# Calculated volume per atom, elastic constant C12, elastic constant C11 and elastic constant C13 of crystals of space group P-3m1

The table below lists the volume per atom, elastic constant C12, elastic constant C11 and elastic constant C13 of 11 crystals of space group P-3m1, as calculated with PET-OMAD-S in UPET.

| crystal | volume per atom (Å³) | C12 (GPa) | C11 (GPa) | C13 (GPa) |
|---|---|---|---|---|
| LaIn2N3 | 14.21 | 102.24 | 297.54 | 37.02 |
| Ru3Si2 | 13.70 | 186.09 | 336.96 | 153.22 |
| YNbBe2SiGe | 14.91 | 73.22 | 290.96 | 53.61 |
| Ge2Pb | 28.57 | 32.77 | 74.58 | 27.93 |
| Zr2VN3 | 10.64 | 156.33 | 382.96 | 194.92 |
| CaHg2Sb2 | 28.09 | 39.97 | 69.49 | 26.67 |
| YIn2N3 | 13.12 | 108.02 | 303.73 | 87.38 |
| Ta3SiB2 | 13.52 | 131.16 | 296.17 | 169.94 |
| HfTa5C6 | 11.12 | 165.41 | 502.99 | 214.99 |
| Sn3Te2S | 28.30 | 28.13 | 79.82 | 41.17 |
| ZrCu2Sb2 | 20.19 | 80.58 | 161.61 | 39.24 |

The elastic constants C12 range from 28.13 GPa for Sn3Te2S to 186.09 GPa for Ru3Si2. A broad positive relation between elastic constant C11 and elastic constant C12 is observed: a higher elastic constant C11 mostly goes with a higher elastic constant C12. Compare Sn3Te2S and CaHg2Sb2: the elastic constant C11 is higher for Sn3Te2S (79.82 GPa against 69.49 GPa), whereas the elastic constant C12 of Sn3Te2S is lower (28.13 GPa against 39.97 GPa). This does not follow the tendency.